What follows is a table of 7 crystals of space group Pnnm, each given with its volume per atom, density, Young's modulus and bulk modulus. None of these figures was measured: they come from calculations with MACE-MPA-0+D3(BJ), carried out in MACE.

| crystal | volume per atom (Å³) | density (g/cm³) | Young's modulus (GPa) | bulk modulus (GPa) |
|---|---|---|---|---|
| AlHO2 | 6.993 | 3.6 | 379.6 | 223 |
| AlGaCu2O4 | 10.616 | 5.6 | 166.9 | 160 |
| AlInCu2O4 | 11.976 | 5.8 | 139.7 | 149 |
| RuAs2 | 16.594 | 8.4 | 283.3 | 185 |
| OsAs2 | 16.759 | 11.2 | 342.9 | 218 |
| La4N2O3 | 17.116 | 6.8 | 77.9 | 90 |
| La4Te3N2 | 29.174 | 6.1 | 57.1 | 49 |

Where the bulk modulus is higher, the volume per atom is generally smaller. The trend fails for OsAs2 against AlGaCu2O4: OsAs2 leads in bulk modulus (218 GPa against 160 GPa), but its volume per atom is larger (16.759 Å³ against 10.616 Å³).